Crystals of space group R3m that contain phosphorus, calculated band gaps

Calculated values (LDA, Quantum ESPRESSO) of the band gaps are tabulated for 9 crystals of space group R3m that contain phosphorus. Prior to these calculations, all structures had been relaxed with r2SCAN. The mean atomic mass is not a calculated result. It follows from the formula.

\begin{tabular}{lrr}
\hline
crystal & mean atomic mass (u) & band gap (eV) \\
\hline
Al5Sb2P3 & 47.1 & 0.331 \\
In7As6P & 91.7 & 0.000 \\
Al3In2AsP4 & 50.9 & 1.273 \\
B5Sb2P3 & 39.0 & 0.277 \\
Ga5SbAs2P2 & 68.2 & 0.000 \\
Ga5Sb2P3 & 68.5 & 0.000 \\
AlInSbP & 73.6 & 0.000 \\
Al3Ga2AsP4 & 41.9 & 1.299 \\
Y2CdP2Br2 & 73.1 & 0.246 \\
\hline
\end{tabular}

No steady trend in the band gap is found along B5Sb2P3 0.277 eV, Al5Sb2P3 0.331 eV, Ga5Sb2P3 0.000 eV, although only one element changes, down its group. The band gap and the mean atomic mass tend to move in opposite directions. Against the tendency, the mean atomic mass of Al3In2AsP4 is higher than that of B5Sb2P3 (50.9 u against 39.0 u), although Al3In2AsP4 has the larger band gap (1.273 eV against 0.277 eV).